For this exercise we take 12 crystals of space group P-6m2 and tabulate their mean nearest-neighbour distance, formation energy and density. Every value was calculated with vdW-DF-cx, using SIESTA 5.4.2.

\begin{tabular}{lrrr}
\hline
crystal & mean nearest-neighbour distance (Å) & formation energy (eV/atom) & density (g/cm³) \\
\hline
ZnSnN2 & 2.01 & 0.60 & 5.87 \\
Na2Hg2CS & 2.65 & 0.34 & 6.72 \\
LiMg7 & 3.14 & -0.02 & 1.64 \\
PtMoSe4 & 2.57 & -0.28 & 8.17 \\
WMoN2Cl2 & 2.29 & -0.28 & 7.72 \\
Sc2AlSb3 & 2.91 & -0.55 & 5.33 \\
WSnS4 & 2.52 & -0.64 & 6.07 \\
TaMoSe4 & 2.58 & -0.76 & 7.79 \\
ReW3S8 & 2.42 & -0.88 & 7.86 \\
Sc2AlP3 & 2.62 & -1.05 & 3.20 \\
HfWN2 & 2.19 & -1.19 & 14.98 \\
Ti3MoS8 & 2.43 & -1.31 & 3.73 \\
\hline
\end{tabular}

Setting the formation energy against the mean nearest-neighbour distance, we find no consistent pattern in these crystals. Looking down the formation energy column, the values run from −1.31 eV/atom for Ti3MoS8 up to 0.60 eV/atom for ZnSnN2.